**Computed surface energy, minimum direct gap and electron affinity of films with (110) faces**

The table summarizes the surface energy, minimum direct gap and electron affinity computed for 15 films with (110) faces, using the PBEsol method as implemented in GPAW.

| crystal | crystal structure | film | surface energy (J/m²) | minimum direct gap (eV) | electron affinity (eV) |
|---|---|---|---|---|---|
| MgF2(110) | rutile | 9.8 Å | 0.68 | 5.91 | 2.89 |
| LiCl(110) | rock salt | 12.6 Å | 0.38 | 5.12 | 1.50 |
| KCl(110) | rock salt | 11.0 Å | 0.28 | 4.43 | 1.37 |
| Cs2PtH6(110) | Fm-3m | 9.4 Å | 0.17 | 3.73 | 1.48 |
| CdF2(110) | fluorite | 9.5 Å | 0.59 | 3.02 | 4.53 |
| LiAgCl2(110) | P4/mmm | 10.7 Å | 0.15 | 2.65 | 3.75 |
| MgCdSe2(110) | I-42d | 4.2 Å | 0.36 | 2.43 | 3.66 |
| GeO2(110) | I-42d | 5.4 Å | 1.51 | 2.31 | 5.72 |
| GeSnO4(110) | I4_1md | 6.9 Å | 1.08 | 1.85 | 6.22 |
| AlCuTe2(110) | I-42d | 4.2 Å | 0.37 | 1.80 | 3.74 |
| CsRbNiF6(110) | F-43m | 9.2 Å | 0.16 | 1.50 | 5.98 |
| CdSe(110) | rock salt | 4.0 Å | 0.41 | 0.82 | 4.33 |
| BC2N(110) | P222_1 | 7.7 Å | 3.29 | 0.64 | 4.69 |
| PbTe(110) | rock salt | 11.5 Å | 0.43 | 0.38 | 4.32 |
| ReMoTe2S2(110) | Imm2 | 10.0 Å | 0.59 | 0.31 | 4.56 |

Among the crystals listed, GeSnO4(110) exhibits the largest electron affinity, at 6.22 eV, while KCl(110) exhibits the smallest, at 1.37 eV. In most cases, the electron affinity is smaller where the minimum direct gap is larger. One counterexample is found in GeO2(110), whose minimum direct gap is larger than that of PbTe(110) (2.31 eV against 0.38 eV) while its electron affinity is larger (5.72 eV against 4.32 eV). The 3 crystals that contain chlorine show a mean electron affinity of 2.21 eV, compared with 4.34 eV for the remaining ones.